**Maximum zone-centre phonon frequency without LO shift, minimum optical phonon frequency and minimum direct gap for a set of crystals that contain phosphorus**

For 6 crystals that contain phosphorus, the table gives maximum zone-centre phonon frequency without LO shift, minimum optical phonon frequency and minimum direct gap as calculated with SOGGA11 in VASP.

```
crystal	max. phonon at Γ, no LO shift (cm⁻¹)	min. optical phonon at Γ (cm⁻¹)	minimum direct gap (eV)
Ca2AuP (Heusler)	195	72	0.37
B3PN2 (Imm2)	995	347	0.30
Ba2AuP (Heusler)	110	49	0.92
Sr2AuP (Heusler)	128	64	0.92
CaAlPO (P6_3mc)	785	88	2.97
BP (wurtzite)	800	201	2.82
```

The maximum zone-centre phonon frequency without LO shift ranges from 110 cm⁻¹ for Ba2AuP to 995 cm⁻¹ for B3PN2. There is no exception: the minimum optical phonon frequency and the maximum zone-centre phonon frequency without LO shift put the crystals in the same order. The series Ca2AuP 195 cm⁻¹, Sr2AuP 128 cm⁻¹, Ba2AuP 110 cm⁻¹ replaces one element by the next in its group, and each step lowers the maximum zone-centre phonon frequency without LO shift. The mean maximum zone-centre phonon frequency without LO shift is 144 cm⁻¹ among the 3 crystals that contain gold and 860 cm⁻¹ among the rest.